**Calculated density of states near the Fermi level, density and lattice parameter a for crystals of space group Pmn2_1 that contain silicon**

Listed below are 6 crystals of space group Pmn2_1 that contain silicon. Their density of states near the Fermi level, density and lattice parameter a were calculated in CP2K with LDA. The mean atomic mass is not calculated but taken from the formula.

```
crystal  mean atomic mass (u)  DOS within 0.2 eV of the Fermi level (states/eV per atom)  density (g/cm³)   a (Å)
TiNiSi2                  40.7                                                      0.344             5.48  3.7302
Zr2SiAs                  71.4                                                      0.431             6.77  3.9418
ZrNiSi2                  51.5                                                      0.275             6.25  3.7971
ZrVSi2                   49.6                                                      0.646             5.59  3.6559
Zr2SiGe                  70.8                                                      0.237             6.76  3.7889
ZrTiSi2                  48.8                                                      0.282             5.21  3.6605
```

Of all entries, Zr2SiAs has the largest lattice parameter a and ZrVSi2 the smallest lattice parameter a, with 3.9418 Å and 3.6559 Å. Crystals with a larger lattice parameter a mostly have a higher density. For TiNiSi2 the lattice parameter a is larger than for ZrVSi2 (3.7302 Å, 3.6559 Å), but the density is lower (5.48 g/cm³, 5.59 g/cm³).

With LDA, volumes usually come out a little below measured values, and densities a little above.